**Sheets that contain sulfur: ionisation energy, electron affinity, effective hole mass and energy above the bulk**

Listed below are the ionisation energy, electron affinity, effective hole mass and energy above the bulk of 12 sheets that contain sulfur. All values were calculated with r2SCAN+D3(BJ) using GPAW.

```
crystal           form  ionisation energy (eV)  electron affinity (eV)  hole mass (mₑ)  energy above the bulk (J/m²)
Hf2Se3S   single layer                    6.03                    5.00            0.21                           0.3
HfSeS         3 layers                    6.08                    5.13            0.21                           0.3
Hf3Se5S   single layer                    6.01                    4.94            0.21                           0.3
HfTiS4        2 layers                    6.41                    5.64            0.22                           0.4
HfS2      single layer                    6.72                    5.07            0.27                           0.3
Sn3Se4S2      2 layers                    6.39                    5.24            0.36                           0.3
Sn2Se3S       2 layers                    6.31                    5.25            0.38                           0.3
ZrSn2S6       2 layers                    6.95                    5.66            0.42                           0.3
W2Se3S    single layer                    5.44                    3.70            0.43                           0.5
PtSnS4    single layer                    6.40                    4.96            0.47                           0.3
WMoS4         2 layers                    5.59                    4.24            1.00                           0.5
SnS2          5 layers                    7.02                    5.17            2.66                           0.3
```

A tendency is seen for the electron affinity to be larger in crystals whose ionisation energy is higher. HfS2 does not follow this tendency. Compared with Sn2Se3S, it has the higher ionisation energy (6.72 eV against 6.31 eV), but the smaller electron affinity (5.07 eV against 5.25 eV).